For 8 crystals of four elements, band gap and effective hole mass were calculated with PBEsol, using Quantum ESPRESSO 7.5. The table gives the results.

| crystal | band gap (eV) | hole mass (mₑ) |
|---|---|---|
| Hf3TiNi4Si4 (P-43m) | 0.7 | 0.80 |
| Mg2CrWO8 (Amm2) | 2.6 | 2.47 |
| Ca3Ti2SnO9 (Cmmm) | 2.5 | 1.20 |
| Sc4Al3GaN8 (Pm) | 0.6 | 0.34 |
| Sc2AlInO6 (P-6m2) | 2.5 | 1.28 |
| KY2CuS4 (Cmcm) | 0.9 | 0.64 |
| GeSnSeS (Pmc2_1) | 0.6 | 0.31 |
| LiTa2CuO6 (R3) | 1.2 | 3.25 |

Averaged over the 4 crystals that contain oxygen, the band gap comes to 2.2 eV. Over the others it comes to 0.7 eV. Mostly, the effective hole mass is larger in crystals whose band gap is larger. Ca3Ti2SnO9 and LiTa2CuO6 go against this. Ca3Ti2SnO9 has the larger band gap (2.5 eV against 1.2 eV), yet its effective hole mass is smaller: 1.20 mₑ against 3.25 mₑ.